## Crystals of three elements: mean nearest-neighbour distance, minimum optical phonon frequency and maximum zone-centre phonon frequency without LO shift

This table contains calculated values of mean nearest-neighbour distance, minimum optical phonon frequency and maximum zone-centre phonon frequency without LO shift for 13 crystals of three elements. The calculations used PBE+D3(BJ) and were carried out in CP2K.

```
crystal     structure  mean nearest-neighbour distance (Å)  min. optical phonon at Γ (cm⁻¹)  max. phonon at Γ, no LO shift (cm⁻¹)
GaInN2           P3m1                                 2.01                              132                                 643.0
In2TlP3          P3m1                                 2.57                               34                                 323.6
GeSnO4          I-4m2                                 1.95                              131                                 753.2
LiAlH4         I4_1/a                                 1.70                              146                                1748.3
Al2PN           P-4m2                                 2.06                              212                                 538.0
LiAgO    half-Heusler                                 2.31                              103                                 259.9
SrSnSe3      P6_3/mmc                                 2.89                              -78                                 201.2
CdHgS2          P-4m2                                 2.55                               31                                 276.9
AlAgSe2         I-42d                                 2.46                               19                                 361.8
GaInSe2           R3m                                 2.58                               70                                 262.1
Hg3SeS2         I-4m2                                 2.59                               16                                 254.8
LiAsO2           R-3m                                 2.20                             -190                                 472.9
GaInO3            R-3                                 2.01                              129                                 625.3
```

Crystals with a higher maximum zone-centre phonon frequency without LO shift mostly have a smaller mean nearest-neighbour distance. In2TlP3 and LiAgO deviate from this tendency. In2TlP3 has the higher maximum zone-centre phonon frequency without LO shift of the two (323.6 cm⁻¹ against 259.9 cm⁻¹), yet its mean nearest-neighbour distance is larger than that of LiAgO (2.57 Å against 2.31 Å). Mean nearest-neighbour distance ranges from 1.70 Å for LiAlH4 to 2.89 Å for SrSnSe3.

In the table below, imaginary phonon frequencies are listed as negative values. A structure with such modes is not dynamically stable as given.